Crystals of space group Ama2: volume per atom and formation energy

The table below lists the volume per atom and formation energy of 6 crystals of space group Ama2, which we calculate with PBEsol in VASP.

```
crystal	volume per atom (Å³)	formation energy (eV/atom)
CuInS2	20.8	-0.48
Cu2ZnSnS4	19.5	-0.41
CdCu2SnTe4	29.4	-0.16
NbCr2Ga	13.4	-0.05
MnCu2Sn	14.0	0.09
CoCuAg2	13.9	0.30
```

CoCuAg2 shows the highest formation energy in the table, at 0.30 eV/atom, while CuInS2 has the lowest, at -0.48 eV/atom. Most crystals that have a higher formation energy show a smaller volume per atom. The tendency does not hold for CdCu2SnTe4 and CuInS2. With -0.16 eV/atom against -0.48 eV/atom, CdCu2SnTe4 has the higher formation energy, yet its volume per atom (29.4 Å³) is larger than that of CuInS2 (20.8 Å³).